Calculated bulk moduli of crystals of two elements

Calculations with PBE in the unnamed code give the bulk moduli for the 8 crystals of two elements in the table below. The mean atomic mass is not a result of the calculations. It follows directly from the formula of each crystal.

```
crystal     structure  bulk modulus (GPa)  mean atomic mass (u)
MnHg            Pm-3m                  75                   128
TaN             Fm-3m                 331                    97
SnGe3          I4/mmm                  58                    84
NiAs        NiAs type                 133                    67
SrF2         fluorite                  65                    42
ZrB2        AlB2 type                 238                    38
K2S      antifluorite                  18                    37
ZrH2           I4/mmm                 130                    31
```

Of all the crystals in the table, TaN has the highest bulk modulus, 331 GPa, and K2S the lowest, 18 GPa. The bulk modulus and the mean atomic mass do not appear to be related in any clear way here.